# Films with (001) faces: work function and mean nearest-neighbour distance

This table contains calculated work function and mean nearest-neighbour distance for 14 films with (001) faces. Method: PBEsol. Program: GPAW.

| crystal | crystal structure | film | work function (eV) | mean nearest-neighbour distance (Å) |
|---|---|---|---|---|
| Li9Al4(001) | P-1 | 10.3 Å | 2.897 | 2.698 |
| Nb(001) | bcc | 14.7 Å | 3.700 | 2.777 |
| Nb2MoSi6(001) | C222 | 6.5 Å | 4.012 | 2.553 |
| Mo(001) | – | 11 Å, Mo at the surface | 4.024 | 2.653 |
| NiW2(001) | I4/mmm | 8.3 Å | 4.029 | 2.454 |
| Zr2Cu(001) | – | 11 Å, Zr at the surface | 4.047 | 2.787 |
| TiSi2(001) | Fddd | 4.3 Å | 4.047 | 2.477 |
| LuBi(001) | rock salt | 12.3 Å | 4.130 | 3.033 |
| WMo2Si6(001) | C222 | 6.6 Å | 4.316 | 2.522 |
| IrO2(001) | – | 10 Å, Ir at the surface | 4.991 | 1.919 |
| VNi2(001) | Immm | 18.8 Å | 5.014 | 2.482 |
| Ni(001) | fcc | 5.2 Å | 5.047 | 2.417 |
| CoB(001) | Pnma | 5.8 Å | 5.182 | 1.886 |
| YB12(001) | Fm-3m | 3.7 Å | 5.881 | 1.738 |

The table shows a tendency for the mean nearest-neighbour distance to be smaller in crystals whose work function is larger. An exception is LuBi(001): its work function is larger than that of Nb2MoSi6(001) (4.130 eV against 4.012 eV), but its mean nearest-neighbour distance is larger (3.033 Å against 2.553 Å). Of all entries, LuBi(001) has the largest mean nearest-neighbour distance, 3.033 Å, and YB12(001) the smallest mean nearest-neighbour distance, 1.738 Å.